### Calculated Fermi velocity and density of states near the Fermi level of crystals that contain hafnium

The table lists the Fermi velocity and density of states near the Fermi level of 6 crystals that contain hafnium, which I calculated with r2SCAN+SOC in the unnamed code. All structures come from an earlier relaxation with PBEsol. I list the mean atomic mass for reference. It comes from the formula, not from the calculations.

| crystal | mean atomic mass (u) | mean Fermi velocity (×10⁵ m/s) | DOS within 0.2 eV of the Fermi level (states/eV per atom) |
|---|---|---|---|
| ZrHf (WC type) | 135 | 3.59 | 0.754 |
| ZrHf3 (Pmm2) | 157 | 3.76 | 0.696 |
| ZrHfCu (I4mm) | 111 | 4.07 | 0.481 |
| HfTiCN (R3m) | 63 | 6.95 | 0.286 |
| HfN (rock salt) | 96 | 11.22 | 0.286 |
| Hf2CN (P-3m1) | 96 | 5.94 | 0.265 |

As a tendency, the crystals whose mean atomic mass is higher have a lower Fermi velocity. ZrHf3 and ZrHf go against this. ZrHf3 has the higher mean atomic mass of the two (157 u against 135 u), but its Fermi velocity of 3.76 ×10⁵ m/s is higher than the 3.59 ×10⁵ m/s of ZrHf. The mean Fermi velocity is 3.81 ×10⁵ m/s for the 3 crystals that contain zirconium and 8.04 ×10⁵ m/s for the remaining ones. Of all entries, HfN shows the highest Fermi velocity, at 11.22 ×10⁵ m/s, while the lowest Fermi velocity belongs to ZrHf, at 3.59 ×10⁵ m/s.